Oxygen vacancies in crystals that contain oxygen and their calculated defect formation energy, gap between filled and empty levels and maximum atomic spin moment

All defect formation energy, gap between filled and empty levels and maximum atomic spin moment values for the 13 oxygen vacancies in crystals that contain oxygen below were calculated in VASP at the PBEsol level.

```
crystal     crystal structure                                                     defect  defect formation energy (eV)  gap between filled and empty levels (eV)  max. spin moment of an atom (μB)
Fe3PO7                    R3m                  O vacancy (3-fold site), cell of 32 atoms                           2.7                                      0.00                             4.002
SrTiGeO5               P2_1/c                  O vacancy (site 4 of 5), cell of 31 atoms                           5.6                                      0.00                             0.540
ZrTiPb2O6                P4mm                 O vacancy (next to 1 Ti), cell of 29 atoms                           5.1                                      0.00                             0.030
BaSr4O5                  Immm                  O vacancy (site 3 of 3), cell of 29 atoms                           6.4                                      0.00                             0.003
K4IrO4                   I4/m                                O vacancy, cell of 35 atoms                           3.6                                      0.00                             1.463
MoPbO4                 I4_1/a                                O vacancy, cell of 23 atoms                           5.3                                      0.02                             1.270
LaScFeBiO6                 R3                  O vacancy (4-fold site), cell of 29 atoms                           4.0                                      0.04                             3.776
ScFeO3                    R32                 O vacancy (next to 2 Fe), cell of 39 atoms                           4.3                                      0.11                             3.676
CaFeP2O7                  P-1                  O vacancy (site 7 of 7), cell of 43 atoms                           4.6                                      0.21                             3.618
MgCoGeO4                 Imma  O vacancy (next to 1 Co, 1 Ge and 2 Mg), cell of 27 atoms                           4.7                                      0.22                             2.514
MgV2O6                   C2/m                  O vacancy (2-fold site), cell of 26 atoms                           4.6                                      0.24                             1.433
Cr3AlCl4O4                  –          O vacancy (next to 4 Cr), sheet, cell of 23 atoms                           4.8                                      0.52                             2.847
MnAlInO4                 Imma  O vacancy (next to 2 Al, 1 In and 1 Mn), cell of 27 atoms                           4.7                                      1.09                             4.383
```

- In general, a larger maximum atomic spin moment goes along with a lower defect formation energy in this set.
- This is not without exceptions. The O vacancy in MnAlInO4, whose maximum atomic spin moment of 4.383 μB is larger than that of the O vacancy in K4IrO4 (1.463 μB), has a defect formation energy of 4.7 eV, which is higher than the 3.6 eV of the O vacancy in K4IrO4.
- A further exception concerns the O vacancy in Cr3AlCl4O4 and the O vacancy in MgV2O6: the O vacancy in Cr3AlCl4O4 has the larger maximum atomic spin moment of the two, 2.847 μB against 1.433 μB, yet its defect formation energy is higher than that of the O vacancy in MgV2O6, with 4.8 eV compared with 4.6 eV.
- At one end of the range stands the O vacancy in MnAlInO4, whose maximum atomic spin moment of 4.383 μB is the largest in the table, and at the other end the O vacancy in BaSr4O5, with 0.003 μB.
- Taken separately, the 4 crystals that contain iron average 3.768 μB in maximum atomic spin moment, and the rest average 1.609 μB.

The energies listed are for neutral defects, where atoms are exchanged with the pure elements.